# Computed density of states near the Fermi level, mean nearest-neighbour distance and work function for films with (001) faces that contain rhodium

We calculate density of states near the Fermi level, mean nearest-neighbour distance and work function for 10 films with (001) faces that contain rhodium with PBEsol, running GPAW, and list the results below.

```
crystal       crystal structure                     film  DOS within 0.2 eV of the Fermi level (states/eV per atom)  mean nearest-neighbour distance (Å)  work function (eV)
Pt2Rh3(001)                   –   9 Å, Pt at the surface                                                        1.5                                 2.67                5.66
Rh3Ru2(001)                   –   9 Å, Ru at the surface                                                        1.5                                 2.61                5.21
Rh(001)                     fcc                   15.2 Å                                                        1.5                                 2.65                5.21
RhRu2(001)                 Cmcm                    4.3 Å                                                        1.5                                 2.51                5.19
Ni2Rh3(001)                   –   9 Å, Ni at the surface                                                        1.5                                 2.54                4.85
Rh3Te4(001)                C2/m                   17.8 Å                                                        0.7                                 2.59                4.76
RhGe(001)                  Pnma                    9.7 Å                                                        0.5                                 2.44                4.63
RhTe2(001)                 Pa-3                   12.9 Å                                                        0.5                                 2.61                4.54
RhSn(001)                 P2_13                   10.3 Å                                                        0.5                                 2.64                4.49
Al4CuRh(001)                  –  13 Å, Rh at the surface                                                        0.4                                 2.55                4.47
```

The work function spans from 4.47 eV for Al4CuRh(001) to 5.66 eV for Pt2Rh3(001). The work function and the density of states near the Fermi level tend to rise together here: a larger work function usually comes with a higher density of states near the Fermi level.